For this part of the work we calculated the volume per atom, isotopically pure lattice thermal conductivity at 300 K and band gap of 6 crystals that contain gallium, using PBEsol as implemented in the unnamed code, and the results are collected in the table below. No calculation stands behind the mean atomic mass, which we obtained from the formula of each crystal.

| crystal | structure | volume per atom (Å³) | mean atomic mass (u) | lattice thermal conductivity at 300 K, single isotopes (W/(m K)) | band gap (eV) |
|---|---|---|---|---|---|
| GaAgTe2 | I-42d | 29.8 | 108.20 | 2.75 | 0.27 |
| AlGa3P4 | P3m1 | 20.2 | 45.01 | 60.15 | 1.35 |
| Ga2In4Sb3As3 | P3m1 | 29.5 | 99.06 | 7.67 | 0.00 |
| Ga5In3Sb8 | I-4m2 | 30.8 | 104.20 | 11.22 | 0.00 |
| Ga3AlN4 | R3m | 11.2 | 36.52 | 134.86 | 2.10 |
| Ga4Sb3As | Amm2 | 27.0 | 89.89 | 18.61 | 0.00 |

If we group together the 3 crystals that contain antimony, their mean band gap comes to 0.00 eV, while the other crystals average 1.24 eV. As the volume per atom becomes larger, the band gap generally becomes smaller, though a few crystals may depart from this pattern. This tendency does not hold everywhere. GaAgTe2 has a larger volume per atom than Ga4Sb3As (29.8 Å³ against 27.0 Å³), yet its band gap of 0.27 eV is larger than the 0.00 eV of Ga4Sb3As.